### Crystals of space group C2/m that contain nitrogen: volume per atom, lattice parameter c and lattice parameter b

The table lists volume per atom, lattice parameter c and lattice parameter b for 7 crystals of space group C2/m that contain nitrogen. All values were calculated with LAK in VASP.

```
crystal  volume per atom (Å³)   c (Å)   b (Å)
YSc2N3                 12.801  5.7313  3.3073
Zr5CN4                 12.594  8.0644  3.2887
Sc2InN3                12.125  5.6125  3.2587
Hf2TiN3                11.203  6.3076  3.1710
Sc2GaN3                11.037  5.4600  3.1470
Sc2AlN3                10.601  5.3875  3.1048
WMo2N3                 10.314  7.6268  2.8714
```

Volume per atom and lattice parameter b put the crystals in one and the same order.